I calculated the maximum gap near the Fermi level and outward shift of the neighbours of 7 point defects in crystals that contain germanium with PBE. The program used was VASP. The results are collected in the table.

| crystal | crystal structure | defect | max. gap near the Fermi level (eV) | mean outward shift of neighbours (Å) |
|---|---|---|---|---|
| SiGeN2O | Cm | O vacancy (next to 2 Ge), cell of 29 atoms | 2.90 | -0.263 |
| Si3Ge3N8 | R3 | Ge-on-Si antisite, cell of 28 atoms | 2.74 | 0.096 |
| SiGeO4 | Cmmm | Ge-on-Si antisite, cell of 24 atoms | 2.60 | 0.070 |
| Mg2SiGeN4 | Pc | Ge-on-Mg antisite (site 2 of 2), cell of 32 atoms | 1.71 | 0.142 |
| Ga4GeO8 | C2/m | O vacancy (next to 2 Ga and 1 Ge), cell of 25 atoms | 0.84 | -0.018 |
| GeSiC2 | R3m | Si-on-C antisite (site 2 of 2), cell of 28 atoms | 0.39 | 0.280 |
| Si6GeC5 | P31m | C vacancy (site 1 of 2), cell of 35 atoms | 0.38 | -0.056 |

There is no obvious pattern linking the outward shift of the neighbours to the maximum gap near the Fermi level in these data. The outward shift of the neighbours ranges from -0.263 Å for the O vacancy in SiGeN2O to 0.280 Å for the Si-on-C antisite in GeSiC2.